This table holds calculated band gaps for 14 crystals that contain oxygen. The method is LDA, and the program is GPAW. The geometries come from an earlier relaxation with rVV10, not from the method used for the values. Mean atomic mass is given for reference. It is determined by the formula, not computed.

| crystal | structure | band gap (eV) | mean atomic mass (u) |
|---|---|---|---|
| ZnSiGe2O5 | P3m1 | 0.00 | 35.41 |
| AuO2 | Fd-3m | 0.00 | 76.32 |
| PtSe2O5 | C2/c | 0.51 | 54.13 |
| WTe3O12 | Pmm2 | 0.00 | 47.41 |
| SnPb3O4 | I4mm | 0.86 | 100.54 |
| CdGe2SnO5 | P3m1 | 0.00 | 50.71 |
| PdSe2O5 | C2/c | 0.58 | 43.04 |
| Pt4SeS3O4 | P3m1 | 0.40 | 84.96 |
| GeO | P4/nmm | 0.94 | 44.31 |
| PtSeO | P3m1 | 0.00 | 96.68 |
| AuHO2 | Pmn2_1 | 0.99 | 57.49 |
| PtSO | P3m1 | 0.52 | 81.05 |
| Ge3SnO4 | I4mm | 1.04 | 50.07 |
| Y2Ge2O5 | P-3m1 | 0.71 | 44.79 |

CdGe2SnO5 (mean atomic mass 50.71 u) and Ge3SnO4 (mean atomic mass 50.07 u) are nearly level in mean atomic mass. In band gap they differ clearly, 0.00 eV against 1.04 eV. In this table the mean atomic mass and the band gap show no clear relation.